Work function and density of states near the Fermi level of films with (100) faces that contain molybdenum

Using VASP with LDA, we computed the work function and density of states near the Fermi level of 8 films with (100) faces that contain molybdenum. The table gives the values. The structures used here had been relaxed beforehand with PBEsol.

```
crystal       crystal structure    film  work function (eV)  DOS within 0.2 eV of the Fermi level (states/eV per atom)
MoGe2(100)                 Pnma  12.6 Å               5.018                                                       0.49
MoP2(100)                  C2/m  11.1 Å               4.855                                                       0.39
RuMoGe2(100)               P2_1  14.7 Å               4.845                                                       0.74
WMoSi4(100)                C2/m   7.8 Å               4.643                                                       0.56
TaWMo(100)                 I4mm   9.5 Å               4.468                                                       0.96
ReMo2(100)                 Fmmm   7.8 Å               4.369                                                       1.16
NbMo2(100)                 Fmmm   7.9 Å               4.276                                                       1.04
Ti2Mo3(100)                C2/m  19.0 Å               3.680                                                       1.08
```

The work function and the density of states near the Fermi level mostly moved in opposite directions: where the work function was larger, the density of states near the Fermi level was usually lower. The trend did not hold for MoGe2(100) and MoP2(100): MoGe2(100) had the larger work function (5.018 eV, against 4.855 eV for MoP2(100)), but its density of states near the Fermi level, 0.49 states/eV per atom, was higher than that of MoP2(100), 0.39 states/eV per atom. A similar work function did not mean a similar density of states near the Fermi level: MoP2(100) had 4.855 eV and 0.39 states/eV per atom, RuMoGe2(100) had 4.845 eV and 0.74 states/eV per atom. The density of states near the Fermi level was highest for ReMo2(100) (1.16 states/eV per atom) and lowest for MoP2(100) (0.39 states/eV per atom).